Listed below are 19 arsenic-doped crystals together with their maximum gap near the Fermi level and distance to the site's neighbours. These values were obtained from calculations with r2SCAN performed in the unnamed code.

| crystal | crystal structure | defect | max. gap near the Fermi level (eV) | mean distance to neighbours (Å) |
|---|---|---|---|---|
| PbTiO3 | P4mm | As-doped, cell of 40 atoms | 0.91 | 1.9230 |
| SiO2 | P6_322 | As-doped, cell of 36 atoms | 2.82 | 2.2657 |
| Ba4Se3S5 | P1 | As-doped, cell of 36 atoms | 0.78 | 2.3680 |
| BiVO4 | I4_1/a | As-doped, cell of 24 atoms | 2.42 | 2.5182 |
| InGaZnO4 | R3m | As-doped, cell of 28 atoms | 1.52 | 2.2470 |
| Hg3S2Cl2 | I2_13 | As-doped, cell of 28 atoms | 1.06 | 2.5057 |
| In2O3 | R-3c | As-doped, cell of 30 atoms | 0.87 | 2.1769 |
| AlAgO2 | P6_3/mmc | As-doped, cell of 32 atoms | 0.32 | 2.0731 |
| AgInTe2 | I-42d | As-doped, cell of 32 atoms | 0.50 | 2.5786 |
| CsAgC2 | P4_2/mmc | As-doped, cell of 32 atoms | 1.76 | 1.7341 |
| MgCdS2 | P3m1 | As-doped, cell of 36 atoms | 1.75 | 2.5920 |
| BiFeO3 | R3c | As-doped, cell of 40 atoms | 0.67 | 2.1795 |
| HfNb3O6 | R-3 | As-doped, cell of 40 atoms | 0.73 | 2.5040 |
| Mg2Zn3S5 | R3m | As-doped, cell of 30 atoms | 1.45 | 2.5184 |
| Si7Ge | Pmm2 | As-doped, cell of 32 atoms | 0.58 | 2.4260 |
| BeTe | wurtzite | As-doped, cell of 36 atoms | 2.48 | 2.2340 |
| KZn2BBr2O3 | R32 | As-doped, cell of 36 atoms | 2.00 | 2.0291 |
| SiC | P6_3mc | As-doped, cell of 72 atoms | 2.35 | 2.2056 |
| Sb4Te4SeS | P1 | As-doped, cell of 30 atoms | 0.49 | 2.7485 |

The maximum gap near the Fermi level was largest for As-doped SiO2, at 2.82 eV, and smallest for As-doped AlAgO2, at 0.32 eV. Ordering the crystals by distance to the site's neighbours did not bring their maximum gap near the Fermi level into any evident pattern.